This table gives calculated minimum direct gaps for 9 crystals that contain magnesium. The method is HSE06, and the calculations were done in VASP 6.6.1. The structures were relaxed with a different method, r2SCAN, before these calculations. Unlike the other columns, the mean atomic mass needs no calculation. The formula fixes it.

| crystal | structure | mean atomic mass (u) | minimum direct gap (eV) |
|---|---|---|---|
| Mg2Al3GaO8 | R-3m | 23 | 6.46 |
| Mg2ScNbO6 | P4/mmm | 28 | 3.17 |
| MgZnO2 | Pmmn | 30 | 4.75 |
| MgZn2S3 | Cmc2_1 | 42 | 3.73 |
| MgCdO2 | Pmmn | 42 | 3.10 |
| MgZn2Cd3O6 | P31m | 49 | 1.79 |
| Mg3HgTe2S2 | P3m1 | 74 | 1.26 |
| Mg2Pb | antifluorite | 85 | 0.71 |
| MgZn2CdTe4 | P-4m2 | 97 | 2.06 |

In most pairs of crystals, the one with the larger minimum direct gap has the lower mean atomic mass. Not every crystal fits. MgZn2CdTe4 has the larger minimum direct gap (2.06 eV, against 1.26 eV for Mg3HgTe2S2) but the higher mean atomic mass (97 u, against 74 u). Splitting the table helps here. The 5 crystals that contain oxygen have a mean minimum direct gap of 3.85 eV, the others one of 1.94 eV.